# Computed mean nearest-neighbour distance and density for crystals of space group P-3m1

Table 1 lists the mean nearest-neighbour distance and density of 12 crystals of space group P-3m1, calculated at the r2SCAN+D3(BJ) level with VASP 6.6.1. The mean atomic mass is not a calculated quantity but follows directly from the chemical formula.

\begin{tabular}{lrrr}
\hline
crystal & mean nearest-neighbour distance (Å) & density (g/cm³) & mean atomic mass (u) \\
\hline
AlB2Sb3 & 2.1809 & 5.48 & 69 \\
TaWS4 & 2.4347 & 7.30 & 82 \\
WSnS4 & 2.4945 & 5.93 & 72 \\
Al7InP8 & 2.4970 & 3.50 & 34 \\
HfTi3Se8 & 2.5660 & 5.83 & 79 \\
HfVSe4 & 2.5848 & 6.66 & 91 \\
Sn2SeS3 & 2.5966 & 4.79 & 69 \\
PtSb2 & 2.6810 & 10.46 & 146 \\
Zr2TeSe3 & 2.7424 & 5.67 & 91 \\
Sb2Se3 & 2.8256 & 5.80 & 96 \\
Bi4TeSe & 3.0447 & 8.88 & 174 \\
CsRb2I3 & 3.8187 & 4.29 & 114 \\
\hline
\end{tabular}

Across the table, mean nearest-neighbour distance and mean atomic mass broadly rise together. Exceptions do occur. Sn2SeS3 has a larger mean nearest-neighbour distance than TaWS4 (2.5966 Å against 2.4347 Å), yet its mean atomic mass is lower (69 u against 82 u).